Computed density, band gap and lattice parameter a in crystals of space group P6_3mc that contain selenium

Shown below are 10 crystals of space group P6_3mc that contain selenium with their density, band gap and lattice parameter a. All values were calculated with LDA using CP2K 2026.2.

```
crystal,density (g/cm³),band gap (eV),a (Å)
Al2TeSe,3.998,0.778,3.87
MgCdSe2,4.574,1.154,4.24
GaSe,5.198,0.763,3.73
Ga2TeSe,5.404,0.302,3.89
ZnSe,5.492,1.235,3.95
InSe,5.679,0.237,3.98
SnSe2,6.236,0.000,3.81
Cd4HgSe5,6.270,0.000,4.27
ZnHgSe2,7.088,0.000,4.11
MoTeSe,7.594,0.557,3.39
```

- There is a tendency for the density to be lower where the band gap is larger.
- The trend does not hold everywhere. Compared with SnSe2, MoTeSe has a larger band gap (0.557 eV against 0.000 eV), but its density is higher (7.594 g/cm³ against 6.236 g/cm³).
- ZnSe is another exception: it has the larger band gap (1.235 eV against 0.778 eV for Al2TeSe), yet its density is higher, at 5.492 g/cm³ compared with 3.998 g/cm³.